Listed below are 13 crystals of space group Cm that contain oxygen with their density, mean nearest-neighbour distance and effective electron mass, as calculated with PBEsol in Quantum ESPRESSO 7.5.

| crystal | density (g/cm³) | mean nearest-neighbour distance (Å) | electron mass (mₑ) |
|---|---|---|---|
| ZrHf2TiO8 | 6.47 | 2.0027 | 1.04 |
| HfIn2GeO7 | 6.41 | 1.8883 | 0.36 |
| Mg2ZnCd5O8 | 5.78 | 2.0383 | 0.12 |
| In2SiGeO7 | 5.39 | 1.7615 | 0.30 |
| LaYSc2O6 | 5.27 | 2.0940 | 1.40 |
| MgZnCdO3 | 5.26 | 2.0016 | 0.17 |
| ScAlGaInO6 | 5.19 | 1.9182 | 0.34 |
| ScAlGa2O6 | 4.99 | 1.9007 | 0.34 |
| La3Al3N2O6 | 4.93 | 1.9156 | 0.46 |
| ZnSiO3 | 4.73 | 1.7400 | 0.31 |
| Al3GaO6 | 4.19 | 1.8022 | 0.35 |
| Sc2AlGaS5O | 3.32 | 2.2430 | 0.46 |
| TiSiN2O | 3.06 | 1.7213 | 1.67 |

The effective electron mass ranged from 0.12 mₑ for Mg2ZnCd5O8 to 1.67 mₑ for TiSiN2O. In these data, the density did not follow the effective electron mass in any recognisable way. The 3 crystals that contain zinc had a mean effective electron mass of 0.20 mₑ, the others a mean of 0.67 mₑ.